For each of 19 crystals that contain oxygen, the mean nearest-neighbour distance and maximum atomic spin moment were calculated with r2SCAN in VASP 6.6.1 and entered in the table below.

```
crystal            mean nearest-neighbour distance (Å)  max. spin moment of an atom (μB)
Ba3Mn2O8 (R-3m)                                   1.92                              1.68
CuPb2TeO6 (I4/m)                                  2.09                              0.67
Gd2SeO2 (P-3m1)                                   2.45                              6.75
CaMnO3 (P6_3/mmc)                                 2.03                              2.75
Ba2CoMoO6 (Fm-3m)                                 2.14                              2.71
BaSc2FeO6 (R-3)                                   2.01                              1.86
La2AlRuO6 (I4/m)                                  2.02                              0.76
Eu2O3 (P-3m1)                                     2.33                              5.90
Ti2FeNiO6 (R3)                                    1.92                              3.70
MnFeH2O4 (Pmc2_1)                                 1.40                              3.99
NbCrO4 (I-4m2)                                    1.98                              2.85
TiTa2CrO8 (Imm2)                                  1.97                              2.97
SrMgZrVO6 (F-43m)                                 2.09                              0.96
CaRuO3 (I4/mcm)                                   2.06                              1.44
TiTaO4 (I4_1md)                                   1.97                              0.80
TaVO4 (Cmmm)                                      1.99                              1.84
CrNO4 (Cmcm)                                      1.53                              1.55
KGdO2 (R-3m)                                      2.46                              6.75
YCrO3 (Pnma)                                      2.04                              2.82
```

No clear relation between the maximum atomic spin moment and the mean nearest-neighbour distance appears in this table.